Maximum atomic spin moment, density of states near the Fermi level and degree of spin polarisation near the Fermi level of crystals that contain tungsten: calculated values

The table below lists the maximum atomic spin moment, density of states near the Fermi level and degree of spin polarisation near the Fermi level of 6 crystals that contain tungsten, as they were calculated with PBE in CP2K. The crystal structures had been relaxed beforehand with PBEsol.

| crystal | max. spin moment of an atom (μB) | DOS within 0.2 eV of the Fermi level (states/eV per atom) | degree of spin polarisation (%) |
|---|---|---|---|
| Sr2CuWO6 (Fm-3m) | 0.674 | 0.21 | 100.00 |
| MnW2B2 (P4/mbm) | 2.168 | 0.40 | 1.57 |
| Fe2WB4 (Immm) | 0.756 | 0.46 | 56.25 |
| Co3W (Cu3Au type) | 0.308 | 0.58 | 17.31 |
| CoPtW6 (P4/mmm) | 0.660 | 0.89 | 7.19 |
| TiCo4W (F-43m) | 0.459 | 1.49 | 17.59 |

Where the maximum atomic spin moment was larger, the density of states near the Fermi level was mostly lower. An exception was found in MnW2B2 and Sr2CuWO6. Although the maximum atomic spin moment was larger for MnW2B2 (2.168 μB) than for Sr2CuWO6 (0.674 μB), the density of states near the Fermi level of MnW2B2 was higher: 0.40 states/eV per atom against 0.21 states/eV per atom.